Calculated mean nearest-neighbour distance and minimum direct gap of crystals of space group P3m1

The mean nearest-neighbour distance and minimum direct gap shown here for 17 crystals of space group P3m1 were not measured but calculated, with PBE as implemented in VASP.

| crystal | mean nearest-neighbour distance (Å) | minimum direct gap (eV) |
|---|---|---|
| BeSiN2 | 1.730 | 3.7 |
| Ge3SnO8 | 1.747 | 1.9 |
| Al7GaN8 | 1.909 | 3.4 |
| Si3Ge2C5 | 1.918 | 3.2 |
| BaSrCaMgGe2O8 | 1.938 | 3.6 |
| Mg2Zn4SeS5 | 2.394 | 1.8 |
| Zn8Te3Se4S | 2.506 | 0.3 |
| Mg3CdSe2S2 | 2.517 | 2.1 |
| BeCd3Te2Se2 | 2.606 | 0.4 |
| Mg5PbSe6 | 2.625 | 1.9 |
| Zn3Cd3Te4Se2 | 2.651 | 0.2 |
| Na3Li3P2 | 2.682 | 1.1 |
| LuY2Ni3Sb3 | 2.720 | 0.9 |
| Cd4Te3Se | 2.796 | 0.3 |
| Pb3SeS2 | 2.815 | 1.3 |
| Cd5HgTe6 | 2.870 | 0.2 |
| Na3Li3Sb2 | 2.946 | 0.9 |

- On the whole, the mean nearest-neighbour distance decreased as the minimum direct gap increased, so that crystals with a larger minimum direct gap mostly had a smaller mean nearest-neighbour distance.
- A comparison of Pb3SeS2 and Zn8Te3Se4S gave a contrary result: Pb3SeS2 had a larger minimum direct gap (1.3 eV, against 0.3 eV for Zn8Te3Se4S), but its mean nearest-neighbour distance was larger (2.815 Å, against 2.506 Å).
- Another exception involved Na3Li3Sb2 and Zn3Cd3Te4Se2. Although Na3Li3Sb2 had the larger minimum direct gap, at 0.9 eV against 0.2 eV for Zn3Cd3Te4Se2, its mean nearest-neighbour distance of 2.946 Å was larger than the 2.651 Å found for Zn3Cd3Te4Se2.
- The mean nearest-neighbour distance was largest for Na3Li3Sb2, at 2.946 Å, and smallest for BeSiN2, at 1.730 Å.